Calculated substitution energy, distance to the site's neighbours and maximum gap near the Fermi level of point defects in crystals that contain indium

The following data cover 11 point defects in crystals that contain indium. Their substitution energy, distance to the site's neighbours and maximum gap near the Fermi level were calculated with PBE, using the unnamed code.

| crystal | crystal structure | defect | substitution energy (eV) | mean distance to neighbours (Å) | max. gap near the Fermi level (eV) |
|---|---|---|---|---|---|
| Sc2InN3 | Immm | C-doped, cell of 30 atoms | 3.45 | 2.295 | 0.992 |
| ScAl2In3N6 | P31m | Hg-doped, cell of 36 atoms | 3.32 | 2.267 | 0.844 |
| Ga5InN6 | P3m1 | C-doped, cell of 36 atoms | 3.10 | 1.986 | 0.873 |
| Al2In2AsP3 | Pmm2 | Ge-doped, cell of 32 atoms | 1.95 | 2.494 | 0.761 |
| InAlN2 | I-42d | Sn-doped, cell of 32 atoms | 0.93 | 2.147 | 1.176 |
| AlGa4In3P8 | Pm | Zn-doped, cell of 32 atoms | 0.92 | 2.397 | 1.043 |
| In2PO5 | P-1 | F-doped, cell of 32 atoms | 0.82 | 1.641 | 1.553 |
| CuInS2 | P6_3/mmc | Zn-doped, cell of 32 atoms | 0.31 | 2.153 | 0.561 |
| AlGa2In2P5 | I-4m2 | As-doped, cell of 50 atoms | 0.15 | 2.610 | 0.998 |
| Zn2In2CdO6 | R3m | Mg-doped, cell of 44 atoms | −2.55 | 2.071 | 0.586 |
| Al2Ga3InN6 | P-4m2 | Sc-doped, cell of 48 atoms | −3.53 | 2.079 | 1.602 |

The distance to the site's neighbours ranges from 1.641 Å for F-doped In2PO5 to 2.610 Å for As-doped AlGa2In2P5. Judged from this table, distance to the site's neighbours and substitution energy are not related in any obvious manner. The defects are neutral, and their energies are for atoms exchanged with the pure elements.